### Maximum atomic spin moment, change in volume per atom and distance to the site's neighbours of point defects in crystals that contain cobalt

Values of maximum atomic spin moment, change in volume per atom and distance to the site's neighbours for 7 point defects in crystals that contain cobalt follow. They were calculated with PBEsol in the unnamed code.

```
crystal    crystal structure                      defect  max. spin moment of an atom (μB)  change in volume (%)  mean distance to neighbours (Å)
CoRu6Mo3                P3m1                    16.7% Cr                              1.30                 -1.34                             2.67
TiCo3             Cu3Au type  Mn-doped, cell of 32 atoms                              0.00                 -1.33                             2.42
Co4Pd3                  C2/m                    6.67% Cu                              1.85                 -0.75                             2.62
HfCo2Sn              Heusler  Fe-doped, cell of 32 atoms                              1.19                 -0.09                             2.66
Fe7Co4Ni3             P4/mmm                    14.3% Cu                              2.76                 -0.08                             2.59
MnCo2Sn              Heusler  Pb-doped, cell of 32 atoms                              3.18                  0.71                             2.60
FeCo2Si              Heusler  Ir-doped, cell of 32 atoms                              2.73                  1.48                             2.49
```

The largest maximum atomic spin moment belongs to Pb-doped MnCo2Sn, at 3.18 μB. The smallest maximum atomic spin moment belongs to Mn-doped TiCo3, at 0.00 μB. In most cases a crystal with a larger maximum atomic spin moment also has a larger change in volume per atom. CoRu6Mo3 with 16.7% Cr is an exception: its maximum atomic spin moment is larger than that of Mn-doped TiCo3 (1.30 μB against 0.00 μB), yet its change in volume per atom is smaller (-1.34 % against -1.33 %). The maximum atomic spin moment hardly separates Fe7Co4Ni3 with 14.3% Cu (2.76 μB) from Ir-doped FeCo2Si (2.73 μB), while the change in volume per atom does, at -0.08 % and 1.48 %.